### Crystals that contain gold compared by Fermi velocity, minimum optical phonon frequency and maximum zone-centre phonon frequency without LO shift

Calculations with r2SCAN in the unnamed plane-wave code give the Fermi velocity, minimum optical phonon frequency and maximum zone-centre phonon frequency without LO shift shown here. The set holds 15 crystals that contain gold.

```json
[
  {"crystal": "La2CuAu", "structure": "P4/mmm", "mean Fermi velocity (×10⁵ m/s)": 4.60, "min. optical phonon at Γ (cm⁻¹)": 60.0, "max. phonon at Γ, no LO shift (cm⁻¹)": 112},
  {"crystal": "AgAu2Sn", "structure": "P-6m2", "mean Fermi velocity (×10⁵ m/s)": 8.49, "min. optical phonon at Γ (cm⁻¹)": 71.7, "max. phonon at Γ, no LO shift (cm⁻¹)": 146},
  {"crystal": "Ag2AuSn", "structure": "P3m1", "mean Fermi velocity (×10⁵ m/s)": 11.13, "min. optical phonon at Γ (cm⁻¹)": 31.2, "max. phonon at Γ, no LO shift (cm⁻¹)": 153},
  {"crystal": "InCuAu2", "structure": "I4/mmm", "mean Fermi velocity (×10⁵ m/s)": 13.95, "min. optical phonon at Γ (cm⁻¹)": 64.9, "max. phonon at Γ, no LO shift (cm⁻¹)": 156},
  {"crystal": "AgAu2Pd", "structure": "F-43m", "mean Fermi velocity (×10⁵ m/s)": 9.80, "min. optical phonon at Γ (cm⁻¹)": 99.9, "max. phonon at Γ, no LO shift (cm⁻¹)": 159},
  {"crystal": "InAuSb2", "structure": "P-4m2", "mean Fermi velocity (×10⁵ m/s)": 6.98, "min. optical phonon at Γ (cm⁻¹)": 37.5, "max. phonon at Γ, no LO shift (cm⁻¹)": 163},
  {"crystal": "Au2PdSn", "structure": "P-6m2", "mean Fermi velocity (×10⁵ m/s)": 7.54, "min. optical phonon at Γ (cm⁻¹)": 82.0, "max. phonon at Γ, no LO shift (cm⁻¹)": 164},
  {"crystal": "CdAu", "structure": "NiAs type", "mean Fermi velocity (×10⁵ m/s)": 11.74, "min. optical phonon at Γ (cm⁻¹)": 78.8, "max. phonon at Γ, no LO shift (cm⁻¹)": 167},
  {"crystal": "AuPdSiSb", "structure": "P3m1", "mean Fermi velocity (×10⁵ m/s)": 8.62, "min. optical phonon at Γ (cm⁻¹)": 43.7, "max. phonon at Γ, no LO shift (cm⁻¹)": 201},
  {"crystal": "CuAuPd2", "structure": "P3m1", "mean Fermi velocity (×10⁵ m/s)": 4.58, "min. optical phonon at Γ (cm⁻¹)": 53.2, "max. phonon at Γ, no LO shift (cm⁻¹)": 231},
  {"crystal": "AlCuAu", "structure": "half-Heusler", "mean Fermi velocity (×10⁵ m/s)": 12.12, "min. optical phonon at Γ (cm⁻¹)": 154.9, "max. phonon at Γ, no LO shift (cm⁻¹)": 244},
  {"crystal": "ScZn2Au", "structure": "Heusler", "mean Fermi velocity (×10⁵ m/s)": 6.92, "min. optical phonon at Γ (cm⁻¹)": 112.3, "max. phonon at Γ, no LO shift (cm⁻¹)": 249},
  {"crystal": "Mg2AgAu", "structure": "Heusler", "mean Fermi velocity (×10⁵ m/s)": 13.31, "min. optical phonon at Γ (cm⁻¹)": 78.0, "max. phonon at Γ, no LO shift (cm⁻¹)": 255},
  {"crystal": "Al2CoAu", "structure": "Heusler", "mean Fermi velocity (×10⁵ m/s)": 5.10, "min. optical phonon at Γ (cm⁻¹)": 110.9, "max. phonon at Γ, no LO shift (cm⁻¹)": 299},
  {"crystal": "LiAu2", "structure": "CdI2 type", "mean Fermi velocity (×10⁵ m/s)": 12.67, "min. optical phonon at Γ (cm⁻¹)": 32.8, "max. phonon at Γ, no LO shift (cm⁻¹)": 405}
]
```

Maximum zone-centre phonon frequency without LO shift and Fermi velocity do not follow each other in any clear way in this set. Of all the crystals here, InCuAu2 has the highest Fermi velocity. Its value is 13.95 ×10⁵ m/s. The lowest Fermi velocity is that of CuAuPd2, 4.58 ×10⁵ m/s. InCuAu2 and AgAu2Pd have nearly the same maximum zone-centre phonon frequency without LO shift, 156 cm⁻¹ and 159 cm⁻¹. Their Fermi velocity differs clearly: 13.95 ×10⁵ m/s against 9.80 ×10⁵ m/s.